# Calculated maximum zone-centre phonon frequency without LO shift and shear modulus of crystals that contain gallium

We calculated the maximum zone-centre phonon frequency without LO shift and shear modulus of 11 crystals that contain gallium with PET-MAD-S 1.6. The runs were done in UPET. The table shows the results.

\begin{tabular}{lrrr}
\hline
crystal & structure & max. phonon at Γ, no LO shift (cm⁻¹) & shear modulus (GPa) \\
\hline
Ga2In2SbAs3 & R3m & 260 & 29 \\
GaIn4Sb3As2 & Imm2 & 230 & 25 \\
Al2GaAs2N & P3m1 & 588 & 42 \\
Ga7AsP6 & Cm & 371 & 48 \\
Ga3P2N & P3m1 & 590 & 58 \\
Ga5AsN4 & I-4m2 & 646 & 67 \\
HfZn3Ga3 & R-3m & 231 & 47 \\
AlGa2As2P & I-4m2 & 386 & 42 \\
Sc2AlGa3N6 & P3m1 & 742 & 138 \\
AlGa2As3 & P3m1 & 367 & 40 \\
AlGa4P5 & I-4m2 & 458 & 49 \\
\hline
\end{tabular}

The shear modulus ranges from 25 GPa for GaIn4Sb3As2 to 138 GPa for Sc2AlGa3N6. Crystals with a higher maximum zone-centre phonon frequency without LO shift mostly have a higher shear modulus. Al2GaAs2N is an exception. Its maximum zone-centre phonon frequency without LO shift is higher than that of Ga7AsP6 (588 cm⁻¹ against 371 cm⁻¹). But its shear modulus is lower: 42 GPa against 48 GPa. The trend likewise fails for AlGa2As3 and HfZn3Ga3. With 367 cm⁻¹, AlGa2As3 has a higher maximum zone-centre phonon frequency without LO shift than HfZn3Ga3 at 231 cm⁻¹. But AlGa2As3 has a lower shear modulus: 40 GPa against 47 GPa.

The results say nothing about whether each crystal can be made. Some of them exist only on paper.